## Table of Debye temperature and elastic constant C12 for crystals of space group P3m1

Calculated Debye temperature and elastic constant C12 are given below for 11 crystals of space group P3m1. All values were obtained with PET-OMAD-S+D3(BJ) using UPET.

| crystal | elastic Debye temperature (K) | C12 (GPa) |
|---|---|---|
| Y2Al3GaN6 | 719.5 | 147.99 |
| Sc5In3N8 | 495.4 | 160.91 |
| AlGaIn4N6 | 422.9 | 112.52 |
| Al3SbP2 | 373.9 | 54.08 |
| AlGaIn4P6 | 316.0 | 57.05 |
| Mg2ZnCdS4 | 278.5 | 54.39 |
| AlGaIn4As6 | 252.6 | 49.91 |
| Ga2InSb3 | 213.7 | 33.97 |
| In2SbP | 206.3 | 42.91 |
| ZnHgSe2 | 184.2 | 47.82 |
| Cd3Te2S | 168.8 | 38.84 |

The highest Debye temperature here belongs to Y2Al3GaN6 (719.5 K), and the lowest to Cd3Te2S (168.8 K). There is a broad tendency for the elastic constant C12 and the Debye temperature to rise together, with some exceptions. The tendency does not hold for ZnHgSe2 and Ga2InSb3. Although ZnHgSe2 has a higher elastic constant C12 (47.82 GPa, against 33.97 GPa for Ga2InSb3), its Debye temperature of 184.2 K is lower than the 213.7 K of Ga2InSb3.